Calculations with PBE+D3 in GPAW 26.7.0 provide the band gaps of 19 crystals of space group Cm, which are set out in the table below. The geometries were not relaxed anew here, but taken from an earlier relaxation with PBE+D3(BJ). The mean atomic mass requires no calculation, since it is fixed by the chemical formula alone.

```json
[
  {"crystal": "Bi3SbTe6", "band gap (eV)": 0.22, "mean atomic mass (u)": 151.4},
  {"crystal": "BiSb3Te6", "band gap (eV)": 0.00, "mean atomic mass (u)": 134.0},
  {"crystal": "BiSbTe2Se", "band gap (eV)": 0.15, "mean atomic mass (u)": 133.0},
  {"crystal": "InSb3Te6", "band gap (eV)": 0.00, "mean atomic mass (u)": 124.6},
  {"crystal": "InSb3Te5Se", "band gap (eV)": 0.00, "mean atomic mass (u)": 119.7},
  {"crystal": "GaIn3Te2Se2", "band gap (eV)": 0.21, "mean atomic mass (u)": 103.4},
  {"crystal": "Ga3TlGe4Te4", "band gap (eV)": 0.00, "mean atomic mass (u)": 101.2},
  {"crystal": "In6Se5S", "band gap (eV)": 0.39, "mean atomic mass (u)": 93.0},
  {"crystal": "In4Se3S", "band gap (eV)": 0.43, "mean atomic mass (u)": 91.0},
  {"crystal": "GaIn2Se3", "band gap (eV)": 0.41, "mean atomic mass (u)": 89.4},
  {"crystal": "Ga2TeSe", "band gap (eV)": 0.00, "mean atomic mass (u)": 86.5},
  {"crystal": "Ga2SbBr", "band gap (eV)": 0.63, "mean atomic mass (u)": 85.3},
  {"crystal": "GaIn2Se2S", "band gap (eV)": 0.41, "mean atomic mass (u)": 81.6},
  {"crystal": "SnSeS", "band gap (eV)": 0.76, "mean atomic mass (u)": 76.6},
  {"crystal": "Ga6Se5S", "band gap (eV)": 0.88, "mean atomic mass (u)": 70.4},
  {"crystal": "CdSnO2", "band gap (eV)": 0.88, "mean atomic mass (u)": 65.8},
  {"crystal": "ZnSnO2", "band gap (eV)": 1.20, "mean atomic mass (u)": 54.0},
  {"crystal": "BeSnS2", "band gap (eV)": 1.31, "mean atomic mass (u)": 48.0},
  {"crystal": "MgZn2Si3N6", "band gap (eV)": 1.05, "mean atomic mass (u)": 26.9}
]
```

For the 4 crystals that contain tin, the band gap averages 1.04 eV, whereas for the remaining crystals it averages 0.32 eV. In most cases, a crystal whose band gap is larger than that of another has the lower mean atomic mass of the two, though some pairs depart from this pattern. The comparison between Bi3SbTe6 and Ga3TlGe4Te4 does not fit this picture. The band gap of Bi3SbTe6 is 0.22 eV, larger than the 0.00 eV of Ga3TlGe4Te4, but the mean atomic mass of Bi3SbTe6 is higher, at 151.4 u compared with 101.2 u.

With PBE+D3, band gaps generally come out smaller than in measurements.